**Exercise: comparing elastic constant C11, elastic constant C44 and lattice parameter a across crystals of the CsCl type**

In this exercise we look at 8 crystals of the CsCl type. For each one, the elastic constant C11, elastic constant C44 and lattice parameter a were calculated with SevenNet-l3i5, using SevenNet 0.13.0.

```
crystal,C11 (GPa),C44 (GPa),a (Å)
SrMg,29.6,15.02,4.191
ZnPd,124.5,39.35,3.072
CoGe,200.0,41.26,2.912
NiSi,160.6,41.35,2.827
GaNi,143.6,44.44,2.914
AlRu,329.3,51.27,3.005
NbCu,135.3,64.92,3.128
RuSi,386.1,65.52,2.940
```

Of all the crystals listed, RuSi has the highest elastic constant C11, 386.1 GPa, while SrMg has the lowest, 29.6 GPa. As a rule, elastic constant C44 and elastic constant C11 move together in this table. A higher elastic constant C44 tends to come with a higher elastic constant C11, though not in every case. Compare NbCu and CoGe. NbCu has the higher elastic constant C44, 64.92 GPa against 41.26 GPa. But its elastic constant C11, 135.3 GPa, is lower than the 200.0 GPa of CoGe. NbCu and RuSi have almost equal elastic constant C44, 64.92 GPa and 65.52 GPa. Their elastic constant C11, however, is quite different, 135.3 GPa for NbCu and 386.1 GPa for RuSi.